Results for crystals that contain antimony: transverse speed of sound and estimated Vickers hardness

The following table holds transverse speed of sound and estimated Vickers hardness of 9 crystals that contain antimony, as computed with PET-OMAD-S in UPET.

\begin{tabular}{lrrr}
\hline
crystal & structure & transverse speed of sound (km/s) & estimated Vickers hardness (GPa) \\
\hline
B4SbAs3 & P-43m & 4.1 & 14.36 \\
Al6SbAsP4 & C222 & 3.5 & 5.62 \\
Al6SbAs3P2 & Cm & 3.2 & 5.45 \\
Al5Sb3As2 & Imm2 & 2.8 & 4.71 \\
Ga6Sb2AsP3 & P3m1 & 2.6 & 5.25 \\
Ga7Sb3As3P & P1 & 2.5 & 5.23 \\
GaSb & R-3m & 2.1 & 3.53 \\
AlIn2Sb2N & I-4m2 & 2.0 & 3.52 \\
GaIn3Sb3As & Amm2 & 1.9 & 3.18 \\
\hline
\end{tabular}

The transverse speed of sound is highest for B4SbAs3 (4.1 km/s) and lowest for GaIn3Sb3As (1.9 km/s). We see a general tendency for a higher estimated Vickers hardness to go with a higher transverse speed of sound. Not every pair follows the pattern. For Ga6Sb2AsP3 and Al5Sb3As2, the estimated Vickers hardnesses are 5.25 GPa and 4.71 GPa, so Ga6Sb2AsP3 has the higher estimated Vickers hardness, yet the transverse speeds of sound are 2.6 km/s and 2.8 km/s, and the transverse speed of sound of Ga6Sb2AsP3 is the lower one. Among these crystals, 4 contain gallium. Their transverse speed of sound averages 2.3 km/s, while the rest average 3.1 km/s.